The table below lists the band gap and electron affinity of 10 films with (001) faces that contain oxygen, all calculated with HSE06@PBE in GPAW. All geometries were taken from earlier relaxations with r2SCAN.

| crystal | crystal structure | film | band gap (eV) | electron affinity (eV) |
|---|---|---|---|---|
| YNbO4(001) | P2/c | 10.5 Å | 5.6 | 2.83 |
| Al2Ge2O7(001) | C2/c | 4.6 Å | 5.1 | 2.75 |
| SrWO4(001) | I4_1/a | 8.9 Å | 6.2 | 2.19 |
| Sb2O3(001) | Pccn | 5.4 Å | 1.4 | 5.10 |
| TaInO4(001) | P2/c | 10.3 Å | 4.5 | 3.52 |
| MgGeO3(001) | Pnma | 5.0 Å | 3.9 | 3.56 |
| ZrO2(001) | P2_1/c | 10.3 Å | 5.5 | 2.79 |
| HfO2(001) | P2_1/c | 5.2 Å | 6.1 | 2.25 |
| GeO2(001) | P4_12_12 | 12.6 Å | 4.1 | 5.34 |
| Ta2O5(001) | C2/c | 8.0 Å | 4.8 | 4.64 |

Looking down the electron affinity column, the values run from 2.19 eV for SrWO4(001) up to 5.34 eV for GeO2(001). Crystals with a larger band gap tend, on the whole, to have a smaller electron affinity. This does not hold for every pair. Although the band gap of YNbO4(001) (5.6 eV) is larger than that of Al2Ge2O7(001) (5.1 eV), the electron affinity of YNbO4(001) is larger: 2.83 eV against 2.75 eV.